The table below lists the band gaps of 16 crystals that contain indium, calculated at the PBE+D4 level with CP2K 2026.2. The geometries were taken from earlier relaxations performed with PBEsol. Unlike the other columns, the mean atomic mass was obtained from the formula rather than from the calculations.

```
crystal           structure  band gap (eV)  mean atomic mass (u)
GaIn2Sb2As             Imm2          0.000                 103.0
AlGaIn2N4              P2_1          0.832                  47.8
AlInB4P3N3               Cm          0.000                  26.7
GaIn4As5                R3m          0.000                  90.4
GaInO3                  R3c          1.713                  46.5
Ga3InAs4                 Pm          0.000                  78.0
Al5Ga2InSb2As6           Pm          0.603                  67.6
Al3In3Sb5N               Pm          0.000                  87.4
GaInSb2                 R3m          0.000                 107.0
In2C3N6                R-3c          2.169                  31.8
In2SbP                  R3m          0.000                  95.6
K2GaInCl6             Fm-3m          0.871                  47.5
InP             zinc blende          0.654                  72.9
InCuO2             P6_3/mmc          0.251                  52.6
GaInN2               Pmc2_1          0.527                  53.1
GaIn3P4               P-43m          0.820                  67.3
```

For the 5 crystals that contain antimony, the mean band gap amounts to 0.121 eV, whereas the other crystals have a mean of 0.712 eV. The mean atomic mass tends to decrease as the band gap increases, so that crystals whose band gap is larger mostly show a lower mean atomic mass. This trend does not hold for every pair, however. Of InP and AlInB4P3N3, InP has the larger band gap (0.654 eV against 0.000 eV), yet its mean atomic mass (72.9 u) is higher than that of AlInB4P3N3 (26.7 u).

The present calculations say nothing about whether all of these crystals can be made, and some have so far been described only on paper.